The table lists the gap between filled and empty levels and maximum atomic spin moment of 10 point defects in crystals that contain magnesium, calculated with DD-r2SCANH in the unnamed plane-wave code. Before these calculations, the structures were relaxed with r2SCAN.

| crystal | crystal structure | defect | gap between filled and empty levels (eV) | max. spin moment of an atom (μB) |
|---|---|---|---|---|
| MgO2 | Pa-3 | Lu-doped, cell of 48 atoms | 0.000 | 0.1 |
| MgCd5S6 | P3m1 | Cd vacancy (site 3 of 5), cell of 47 atoms | 0.437 | 0.4 |
| Mg2GaCuSe4 | I-42m | I-doped, cell of 40 atoms | 0.698 | 0.3 |
| MgGeP2 | I-42d | Sn-doped, cell of 32 atoms | 1.095 | 0.2 |
| MgSiP2 | I-42d | Ge-doped, cell of 40 atoms | 1.398 | 0.3 |
| Mg2ZnCd2S5 | Imm2 | As-doped, cell of 30 atoms | 1.610 | 0.4 |
| MgCN2 | R-3m | In-doped, cell of 64 atoms | 2.154 | 0.3 |
| Mg6NiO8 | Fm-3m | Li interstitial, cell of 61 atoms | 3.360 | 1.0 |
| MgSiO3 | Cmcm | 25% Bi | 3.458 | 0.5 |
| MgO | rock salt | Rh-doped, cell of 54 atoms | 4.809 | 0.8 |

Rh-doped MgO and Lu-doped MgO2 mark the two ends of the range in gap between filled and empty levels, with 4.809 eV and 0.000 eV. Most crystals with a larger maximum atomic spin moment also have a larger gap between filled and empty levels, with some exceptions. The Cd vacancy in MgCd5S6 and Ge-doped MgSiP2 go against this. The Cd vacancy in MgCd5S6 has the larger maximum atomic spin moment (0.4 μB against 0.3 μB), yet its gap between filled and empty levels, 0.437 eV, is smaller than that of Ge-doped MgSiP2, 1.398 eV. Crystals that contain oxygen, 4 in number, average 2.907 eV in gap between filled and empty levels, compared with 1.232 eV for the rest.